### Calculated density of states near the Fermi level and maximum atomic spin moment of crystals that contain iridium

The values in the table are not measured but calculated: density of states near the Fermi level and maximum atomic spin moment for 13 crystals that contain iridium, obtained with r2SCAN in VASP. The atomic positions and cell shapes come from an earlier relaxation with PBEsol.

| crystal | DOS within 0.2 eV of the Fermi level (states/eV per atom) | max. spin moment of an atom (μB) |
|---|---|---|
| Co3IrSi4 (Pm) | 0.3 | 0.6 |
| Al2Co3Ir3 (P-6m2) | 0.7 | 2.0 |
| Co2NiIr (P4/mmm) | 1.0 | 2.0 |
| Co3IrSi3Ge (Pm) | 0.3 | 0.6 |
| Co5Ir (C2/m) | 0.9 | 1.9 |
| Sr2IrSnO6 (P4/mmm) | 0.2 | 0.7 |
| CoIrRu (I4mm) | 1.0 | 1.6 |
| Ag3Ir (Pmm2) | 0.4 | 0.7 |
| Mn2CoIr (C2/m) | 1.1 | 2.8 |
| CoIr2 (CdI2 type) | 0.9 | 1.8 |
| CoIr (P3m1) | 1.1 | 2.0 |
| Al4Co2NiIr (P4/mmm) | 0.3 | 0.7 |
| Co2IrMo (P4/mmm) | 0.7 | 0.8 |

On the whole, a higher density of states near the Fermi level goes with a larger maximum atomic spin moment in this table. Check CoIrRu and Al2Co3Ir3 for yourself. CoIrRu has the higher density of states near the Fermi level (1.0 states/eV per atom, against 0.7 states/eV per atom for Al2Co3Ir3), yet its maximum atomic spin moment (1.6 μB) is smaller than that of Al2Co3Ir3 (2.0 μB).